### Computed band gap and lattice parameter a for crystals of space group R-3m that contain bromine

The table below lists the band gap and lattice parameter a of 7 crystals of space group R-3m that contain bromine, which I calculated with PBE+D3(BJ) in CP2K.

| crystal | band gap (eV) | a (Å) |
|---|---|---|
| CdBr2 | 2.659 | 4.02 |
| Ba2BrN | 1.053 | 4.12 |
| Hg2PBr | 0.000 | 4.01 |
| Ca2BrN | 2.349 | 3.68 |
| Hg2AsBr | 0.000 | 4.10 |
| Sr2BrN | 1.929 | 3.91 |
| P5Br2 | 0.000 | 3.39 |

The lattice parameter a and the band gap do not appear to be related in any clear way here. The band gap decreases monotonically along Ca2BrN 2.349 eV, Sr2BrN 1.929 eV, Ba2BrN 1.053 eV, where only one element changes down a group. I find a mean band gap of 1.777 eV for the 3 crystals that contain nitrogen, and 0.665 eV for the rest. Although their lattice parameters a are almost equal, at 4.02 Å for CdBr2 and 4.01 Å for Hg2PBr, the band gap differs clearly: 2.659 eV against 0.000 eV.